**Work function and surface energy of films with (110) faces**

Below are 10 films with (110) faces. For each, work function and surface energy were computed with PBEsol in SIESTA.

| crystal | crystal structure | film | work function (eV) | surface energy (J/m²) |
|---|---|---|---|---|
| PdPb4(110) | Ccce | 5.9 Å | 3.905 | 0.4 |
| Si5Pb(110) | C2/m | 7.8 Å | 4.686 | 1.0 |
| InRh(110) | CsCl type | 11.3 Å | 4.527 | 1.3 |
| AlCoAgPt(110) | F-43m | 4.3 Å | 4.590 | 1.6 |
| HfCo(110) | CsCl type | 8.8 Å | 3.667 | 2.0 |
| NbC(110) | zinc blende | 10.2 Å | 3.657 | 2.3 |
| TaNbP2(110) | Pmm2 | 8.2 Å | 3.985 | 2.6 |
| TiN(110) | rock salt | 6.0 Å | 3.028 | 3.2 |
| MoB(110) | I4_1/amd | 5.5 Å | 4.743 | 3.3 |
| TaWMo(110) | I4mm | 11.2 Å | 4.403 | 3.4 |

No clear link between surface energy and work function appears here. The work function ranges from 3.028 eV for TiN(110) to 4.743 eV for MoB(110).